Listed below are the elastic constant C11 and elastic constant C44 of 10 crystals of space group P321. The values were calculated with MACE at the MACE-MPA-0 level. The values of the mean atomic mass are derived from the composition alone and are not results of the calculations.

| crystal | mean atomic mass (u) | C11 (GPa) | C44 (GPa) |
|---|---|---|---|
| Ta5Nb5N12 | 70 | 517 | 164.9 |
| TiNbN2 | 42 | 428 | 94.2 |
| Ta5V5N12 | 60 | 415 | 102.9 |
| Ta5W5N12 | 91 | 400 | 100.4 |
| NbVN2 | 43 | 381 | 71.2 |
| NbMoN2 | 54 | 367 | 64.0 |
| Ta5Cr5N12 | 61 | 343 | 34.0 |
| Ta5NbV2S12 | 74 | 218 | 70.9 |
| Ta5NbFe2S12 | 75 | 216 | 73.0 |
| Ba3Zn3As2TeO14 | 48 | 97 | 35.8 |

The elastic constants C44 range from 34.0 GPa for Ta5Cr5N12 to 164.9 GPa for Ta5Nb5N12. In most cases, the elastic constant C44 is higher where the elastic constant C11 is higher. This tendency is not followed by NbMoN2 and Ta5NbFe2S12. Although the elastic constant C11 of NbMoN2 is higher (367 GPa against 216 GPa), its elastic constant C44 of 64.0 GPa is lower than the 73.0 GPa of Ta5NbFe2S12.